Below you'll find the formation energy and band gap of 8 crystals that contain scandium. Everything was calculated in SIESTA 5.4.2 at the PW91 level.

| crystal | structure | formation energy (eV/atom) | band gap (eV) |
|---|---|---|---|
| YScO3 | R3c | -3.67 | 4.541 |
| Sc2AlGaO6 | R3 | -3.05 | 4.437 |
| ScZnAlPd | F-43m | -0.71 | 0.000 |
| Sc2V | P-6m2 | 0.22 | 0.000 |
| Sc4AlInRu2 | Pmmm | -0.60 | 0.000 |
| ScInCu2O4 | P2/m | -1.77 | 1.229 |
| ScInO3 | R32 | -2.68 | 2.613 |
| ScAl2 | cubic Laves | -0.51 | 0.000 |

Band gap and formation energy mostly pull in opposite directions in this table. Of the crystals listed, 4 contain oxygen. Their band gap averages 3.205 eV, against 0.000 eV for the remaining ones.

With PW91, calculated band gaps usually come out below the measured ones.